The values in the table are computed ones: the mean nearest-neighbour distance and formation energy of 11 crystals of space group P-3m1, from PBEsol runs in Quantum ESPRESSO. The mean atomic mass is included for reference and is simply worked out from the formula of each crystal.

| crystal | mean nearest-neighbour distance (Å) | formation energy (eV/atom) | mean atomic mass (u) |
|---|---|---|---|
| Y3MgTl2 | 3.15 | -0.40 | 116.6 |
| Ge2Sn | 2.51 | 0.04 | 88.0 |
| SrCd2P2 | 2.71 | -0.63 | 74.9 |
| In2PN | 2.48 | 0.34 | 68.7 |
| Ba2SrF6 | 2.57 | -3.90 | 52.9 |
| AlIn2Cu3O6 | 1.90 | -1.41 | 45.3 |
| Ti4BS2N | 2.24 | -1.50 | 35.1 |
| Sc5RuN6 | 2.20 | -1.71 | 34.2 |
| LiCuSi2B2 | 2.20 | 0.14 | 24.7 |
| Ca2SiO4 | 1.80 | -3.04 | 24.6 |
| Mg2SiO4 | 1.77 | -2.85 | 20.1 |

Sorted from the largest mean nearest-neighbour distance to the smallest mean nearest-neighbour distance, the list starts with Y3MgTl2 at 3.15 Å and ends with Mg2SiO4 at 1.77 Å. Most crystals with a higher mean atomic mass also show a larger mean nearest-neighbour distance, but this holds as a tendency rather than a rule. The tendency does not hold for AlIn2Cu3O6 and Sc5RuN6. The mean atomic mass of AlIn2Cu3O6 is higher, 45.3 u compared with 34.2 u, but its mean nearest-neighbour distance, 1.90 Å, is smaller than that of Sc5RuN6, 2.20 Å.